**Calculated minimum direct gap and lattice parameter a for crystals of space group P3m1 that contain arsenic**

Here we turn to 13 crystals of space group P3m1 that contain arsenic. Their minimum direct gap and lattice parameter a, as calculated with LAK in VASP, are listed in the table that follows.

```
crystal	minimum direct gap (eV)	a (Å)
AlGaIn2As4	0.52	4.21
In3As2P	0.53	4.34
AlGaInAs3	0.79	4.17
AlInAs2	1.21	4.21
Al2GaAs3	1.80	4.06
GaIn2AsP2	0.62	4.18
In2AsP	0.73	4.30
Al5BAs6	0.67	3.95
Al2InAs3	1.55	4.16
GaAlAs2	1.61	4.05
Al2InAsP2	1.86	4.04
AlInAsP	1.52	4.12
AlIn2AsP2	1.34	4.16
```

The table suggests that the lattice parameter a generally runs against the minimum direct gap: crystals whose minimum direct gap is larger mostly have a lattice parameter a that is smaller. Al2InAs3 is one case that doesn't fit. Its minimum direct gap of 1.55 eV is larger than the 0.67 eV of Al5BAs6. Its lattice parameter a of 4.16 Å is larger than the 3.95 Å of Al5BAs6.